**Formation energy and volume per atom of crystals of space group Pmmm that contain gallium**

Calculations with PBE, run in VASP, supplied the formation energy and volume per atom of the 9 crystals of space group Pmmm that contain gallium collected in the table below. The mean atomic mass does not come from the calculations at all but simply from the composition in the formula.

| crystal | formation energy (eV/atom) | mean atomic mass (u) | volume per atom (Å³) |
|---|---|---|---|
| ScGa2InN4 | -0.30 | 44 | 11.2 |
| V9Ga2Sn | -0.13 | 60 | 14.3 |
| Zr4Al3Ga | -0.46 | 64 | 19.2 |
| Y3Ga10Co | -0.49 | 73 | 19.2 |
| Ga2Ni3Ag3 | -0.03 | 80 | 14.3 |
| Nd3MnGa10 | -0.48 | 85 | 20.5 |
| Nd3Ga10Ni | -0.56 | 85 | 20.1 |
| Tm3Ga8CoGe2 | -0.39 | 91 | 18.9 |
| GaCu2Ag3Pd2 | -0.15 | 92 | 15.3 |

The volume per atom spans a range from 11.2 Å³ for ScGa2InN4 up to 20.5 Å³ for Nd3MnGa10. In most cases, the crystals with the larger volume per atom turn out to be the ones with the lower formation energy. The comparison between V9Ga2Sn and ScGa2InN4 breaks the pattern. The volume per atom is 14.3 Å³ for V9Ga2Sn and 11.2 Å³ for ScGa2InN4, but the formation energy of V9Ga2Sn, -0.13 eV/atom, is higher than the -0.30 eV/atom found for ScGa2InN4. Calculations like these do not establish that every crystal listed can be made, and some exist only as theoretical proposals.